Below are 17 point defects in crystals that contain lithium. Their maximum gap near the Fermi level and maximum atomic spin moment come from calculations with PBE in VASP 6.6.1.

```
crystal	crystal structure	defect	max. gap near the Fermi level (eV)	max. spin moment of an atom (μB)
LiHF2	R-3m	Cd-doped, cell of 64 atoms	4.83	0.373
Li6ZnCl8	Fm-3m	F interstitial, cell of 31 atoms	3.22	0.404
Sr3LiSbO6	R-3c	Sr vacancy, cell of 43 atoms	3.19	0.115
Li2MgPbP2O8	P-3	4.17% N	3.17	0.517
Li2ZrTeO6	R3	Nb-doped, cell of 40 atoms	2.76	0.131
LiAsO3	R-3	25% Sn	2.60	0.154
LiScBi2O7	C2	14.3% N	2.55	0.674
Na4Li2MnCl8	I4/mmm	Li-on-Na antisite, cell of 30 atoms	2.47	4.456
Li5CuSO2	P4/mmm	S-on-Cu antisite, cell of 36 atoms	2.46	0.314
Li2ICl	R-3m	I vacancy, cell of 27 atoms	2.03	0.008
LiO	P6_3/mmc	Li vacancy (site 2 of 2), cell of 31 atoms	2.01	0.129
LiPbIO	C2/m	I interstitial, cell of 25 atoms	1.80	0.235
Li2CdSnS4	Pmn2_1	Cl-doped, cell of 32 atoms	1.13	0.255
NaLi2PS4	I-4	As-doped, cell of 32 atoms	0.95	0.340
Li2MgMn3O8	R-3m	H interstitial, cell of 29 atoms	0.81	2.702
Li4IN	R-3m	6.25% Ni	0.81	0.715
Li2AlGaTe4	I-4	25% Br	0.77	0.242
```

We see no clear link between the maximum atomic spin moment and the maximum gap near the Fermi level here. In the table, the maximum gap near the Fermi level ranges from 0.77 eV for Li2AlGaTe4 with 25% Br to 4.83 eV for Cd-doped LiHF2. So Cd-doped LiHF2 has the largest maximum gap near the Fermi level and Li2AlGaTe4 with 25% Br the smallest maximum gap near the Fermi level.